Crystals of space group I4/mmm that contain oxygen: volume per atom and density

VASP 6.6.1 was used to calculate the volume per atom and density of 17 crystals of space group I4/mmm that contain oxygen with PBE, and the results were entered in the table. The mean atomic mass came from the formula alone and needed no calculation.

| crystal | mean atomic mass (u) | volume per atom (Å³) | density (g/cm³) |
|---|---|---|---|
| Bi2O | 144.7 | 25.01 | 9.6 |
| Ta2NbO2 | 97.4 | 15.16 | 10.7 |
| MgTl2O2 | 93.0 | 29.90 | 5.2 |
| LuPd2O2 | 84.0 | 15.45 | 9.0 |
| In2O | 81.9 | 27.02 | 5.0 |
| Sn2TeO2 | 79.4 | 18.63 | 7.1 |
| Ge2BiO2 | 77.2 | 19.41 | 6.6 |
| In2GeO2 | 66.9 | 17.79 | 6.2 |
| Sr2NbO2 | 60.0 | 19.40 | 5.1 |
| Ga4O | 59.0 | 16.92 | 5.8 |
| Nb2Si2O | 51.6 | 16.02 | 5.3 |
| Ca3O | 34.1 | 27.50 | 2.1 |
| SrMg3O4 | 28.1 | 12.05 | 3.9 |
| Zn2HO4 | 28.0 | 9.01 | 5.2 |
| Si5O | 26.1 | 15.07 | 2.9 |
| MnO3 | 25.7 | 8.50 | 5.0 |
| Li2O | 10.0 | 8.21 | 2.0 |

The highest density was calculated for Ta2NbO2, at 10.7 g/cm³, and the lowest density for Li2O, at 2.0 g/cm³. The table showed a tendency for crystals of higher density to have a higher mean atomic mass. Compared with In2O, Ga4O had a higher density, 5.8 g/cm³ against 5.0 g/cm³, but a lower mean atomic mass, 59.0 u against 81.9 u, contrary to the tendency. The volume per atom was 27.02 Å³ for In2O and 16.92 Å³ for Ga4O. This difference accounted for In2O being the less dense crystal despite its heavier atoms.